Table of minimum direct gap, ionisation energy and electron affinity for films with (100) faces

The table below lists the minimum direct gap, ionisation energy and electron affinity of 10 films with (100) faces, calculated with HSE03 in VASP. Structural relaxation was done separately with r2SCAN, and the relaxed structures were used as input.

```
crystal,crystal structure,film,minimum direct gap (eV),ionisation energy (eV),electron affinity (eV)
Ga3Sb2As(100),I-4m2,8.5 Å,1.0,4.85,3.9
Sn4PbSe5(100),I4/mmm,8.5 Å,1.2,4.71,3.6
GaIn2SbAs2(100),Imm2,6.5 Å,1.2,5.16,4.4
Sc5InN6(100),C2/m,9.6 Å,1.5,3.79,2.4
Zn2AgBO4(100),I-42m,11.8 Å,1.9,7.20,5.3
Cd5Te4Se(100),I-4m2,6.8 Å,1.9,5.66,3.8
In5Sb3P2(100),Imm2,4.4 Å,1.9,5.34,3.5
Sc3InN4(100),I4/mmm,9.0 Å,2.2,4.38,2.2
Al2Ga3As5(100),I-4m2,4.0 Å,2.3,5.75,3.5
ZrHfTi2O8(100),Imm2,10.1 Å,3.0,7.93,4.9
```

Electron affinity and ionisation energy follow each other loosely: the crystals with a larger electron affinity are mostly those with a higher ionisation energy. Exceptions exist, such as Ga3Sb2As(100) compared with Al2Ga3As5(100). The electron affinity of Ga3Sb2As(100) (3.9 eV) is larger than that of Al2Ga3As5(100) (3.5 eV), but its ionisation energy (4.85 eV) is lower than 5.75 eV. Averaged over the 4 crystals that contain indium, the electron affinity comes to 3.1 eV, while the other crystals give a mean of 4.2 eV.